Using the unnamed code at the r2SCAN level, the Poisson's ratio, elastic constant C12 and elastic constant C44 were worked out for 10 crystals that contain nitrogen, as the table shows.

| crystal | structure | Poisson's ratio | C12 (GPa) | C44 (GPa) |
|---|---|---|---|---|
| In3AsN2 | I-4m2 | 0.3529 | 70 | 42 |
| NbMoN2 | P-6m2 | 0.2630 | 177 | 165 |
| Ga3AsN2 | I-4m2 | 0.2773 | 68 | 90 |
| Sc2AlN3 | I4/mmm | 0.1909 | 57 | 196 |
| TaMoN2 | P-6m2 | 0.2670 | 178 | 157 |
| Al3AsN2 | I-4m2 | 0.2802 | 66 | 100 |
| TaN | rock salt | 0.3516 | 151 | 53 |
| Y3InN | Pm-3m | 0.1973 | 45 | 69 |
| Sc2InN3 | I4/mmm | 0.2237 | 77 | 150 |
| Ga2In5N7 | R3m | 0.3174 | 103 | 52 |

No crystal in the table exceeded the Poisson's ratio of In3AsN2, which came to 0.3529, and none fell below the 0.1909 of Sc2AlN3. Broadly, the crystals with the higher Poisson's ratios were those with the lower elastic constants C44. Not every pair followed this tendency. TaMoN2 had the higher Poisson's ratio (0.2670 against 0.1973 for Y3InN), yet its elastic constant C44 was higher: 157 GPa against 69 GPa. The series Al3AsN2 0.2802, Ga3AsN2 0.2773, In3AsN2 0.3529 replaced one element by the next one down its group, but the Poisson's ratio did not change in one direction only.